The entries in the table are the shear modulus and bulk modulus of 13 crystals of space group C2/m that contain oxygen, computed with SevenNet-0 in SevenNet.

| crystal | shear modulus (GPa) | bulk modulus (GPa) |
|---|---|---|
| Bi4SbIO4 | 18.48 | 33 |
| Bi4AsIO4 | 25.35 | 41 |
| BaSrO4 | 11.23 | 49 |
| Bi4PIO4 | 28.83 | 51 |
| Mg2Sb2O7 | 33.04 | 83 |
| Li3Co2AgO6 | 28.35 | 84 |
| Na3Ti2CoO6 | 45.12 | 100 |
| LuNiAg2O4 | 23.44 | 102 |
| Na2MgGeO4 | 67.86 | 108 |
| Sr2ZrPbO6 | 57.92 | 124 |
| GdGaO3 | 40.02 | 137 |
| Al2In2SiO8 | 61.65 | 146 |
| ScTaO4 | 49.52 | 153 |

Of the crystals listed, Na2MgGeO4 has the highest shear modulus, 67.86 GPa, and BaSrO4 the lowest, 11.23 GPa. The bulk modulus and the shear modulus go roughly hand in hand: a higher bulk modulus usually comes with a higher shear modulus. LuNiAg2O4 and Bi4PIO4 show that the rule can fail. The bulk modulus is higher for LuNiAg2O4 (102 GPa) than for Bi4PIO4 (51 GPa), whereas the shear modulus is lower for LuNiAg2O4 (23.44 GPa) than for Bi4PIO4 (28.83 GPa). A further exception is found for ScTaO4 and Na2MgGeO4. The bulk modulus of ScTaO4 is higher (153 GPa against 108 GPa), yet its shear modulus is lower (49.52 GPa against 67.86 GPa). The 3 crystals that contain bismuth have a mean shear modulus of 24.22 GPa, compared with 41.81 GPa for the rest. The series Bi4PIO4 28.83 GPa, Bi4AsIO4 25.35 GPa, Bi4SbIO4 18.48 GPa replaces a single element by the next one down its group, and each step lowers the shear modulus.